### Elastic constant C33 and maximum zone-centre phonon frequency without LO shift computed for crystals of space group P4/mmm

Here are 13 crystals of space group P4/mmm. For each I give the elastic constant C33 and maximum zone-centre phonon frequency without LO shift as I calculated them at the PET-OMAD-S level with UPET.

| crystal | C33 (GPa) | max. phonon at Γ, no LO shift (cm⁻¹) |
|---|---|---|
| K2PdBr4 | 20.03 | 256.0 |
| Tl3I2Br | 37.29 | 92.8 |
| LuYTl6 | 63.48 | 118.3 |
| Y2InPdPb4 | 83.74 | 158.0 |
| MgPd | 112.41 | 253.5 |
| MgZr2IN3 | 143.65 | 646.5 |
| Al3Cu | 146.41 | 283.2 |
| TiNb2Al | 180.97 | 294.7 |
| ZnNi | 199.38 | 264.0 |
| GaAlN2 | 367.46 | 641.9 |
| HfAlC2 | 384.79 | 687.4 |
| ZrVC2 | 556.21 | 720.6 |
| TaNbCN | 646.98 | 571.6 |

As far as I can see, elastic constant C33 and maximum zone-centre phonon frequency without LO shift tend to rise together here. ZnNi and MgZr2IN3 don't fit the trend. Although ZnNi has the higher elastic constant C33 (199.38 GPa versus 143.65 GPa), its maximum zone-centre phonon frequency without LO shift is lower: 264.0 cm⁻¹ against 646.5 cm⁻¹. I find almost equal elastic constants C33 for MgZr2IN3 and Al3Cu, 143.65 GPa and 146.41 GPa, yet the maximum zone-centre phonon frequency without LO shift is 646.5 cm⁻¹ for one and 283.2 cm⁻¹ for the other.

Keep in mind that a calculation like this does not show whether each crystal can be made, and a few exist only on paper.